Listed below are 8 crystals of space group R-3m that contain zinc with their density and volume per atom, as computed with MACE-MPA-0 in MACE 0.3.16. Values of the mean atomic mass were not calculated but follow from the composition stated in the formula.

\begin{tabular}{lrrr}
\hline
crystal & density (g/cm³) & mean atomic mass (u) & volume per atom (Å³) \\
\hline
Eu2ZnAl3 & 5.75 & 75.04 & 21.688 \\
MgZn4O5 & 6.03 & 36.58 & 10.079 \\
ZnNiO2 & 6.56 & 39.02 & 9.876 \\
GdZnPO & 6.54 & 67.40 & 17.120 \\
Li3Zn2 & 3.29 & 30.32 & 15.297 \\
EuZnS2 & 5.58 & 70.37 & 20.951 \\
ZnSnSe2 & 6.08 & 85.51 & 23.348 \\
ScZn2Al3O8 & 4.39 & 27.48 & 10.389 \\
\hline
\end{tabular}

Crystals with a higher mean atomic mass generally have a larger volume per atom as well. ZnNiO2 departs from this tendency: its mean atomic mass is higher than that of Li3Zn2 (39.02 u against 30.32 u), yet its volume per atom is smaller (9.876 Å³ against 15.297 Å³). Of the crystals listed, ZnSnSe2 has the largest volume per atom (23.348 Å³) and ZnNiO2 the smallest (9.876 Å³).